### Calculated densities of states near the Fermi level for crystals that contain titanium

This table lists the densities of states near the Fermi level of 11 crystals that contain titanium. The values were calculated with WC in FLEUR MaX-R8.1. Before these calculations, all structures were relaxed with r2SCAN. The calculations did not produce the mean atomic mass. It was worked out from the formula.

| crystal | structure | mean atomic mass (u) | DOS within 0.2 eV of the Fermi level (states/eV per atom) |
|---|---|---|---|
| HfTiB4 | P6/mmm | 44.9 | 0.1 |
| TiNbAlC | P-3m1 | 44.9 | 0.3 |
| TiAl5Rh | P4/mmm | 40.8 | 0.4 |
| TiN | rock salt | 30.9 | 0.4 |
| TiMoN | I-4m2 | 52.6 | 0.5 |
| TiAl5Cu | P4/mmm | 35.2 | 0.6 |
| Ti6AlSnC2 | Fm-3m | 45.7 | 0.7 |
| HfTi3Ge2 | I4mm | 77.9 | 1.0 |
| TiCuPtW | P4mm | 122.6 | 1.0 |
| TiPt | P4/nmm | 121.5 | 1.1 |
| TiV2 | cubic Laves | 49.9 | 2.7 |

The columns for mean atomic mass and density of states near the Fermi level show a trend. The density of states near the Fermi level mostly increases as the mean atomic mass increases. The trend does not hold for HfTiB4 and TiN. HfTiB4 has a mean atomic mass of 44.9 u, while TiN has 30.9 u. However, HfTiB4 has a density of states near the Fermi level of 0.1 states/eV per atom, which is lower than the 0.4 states/eV per atom of TiN. The table spans values of the density of states near the Fermi level from 0.1 states/eV per atom to 2.7 states/eV per atom. The top value is found for TiV2. The bottom value is found for HfTiB4.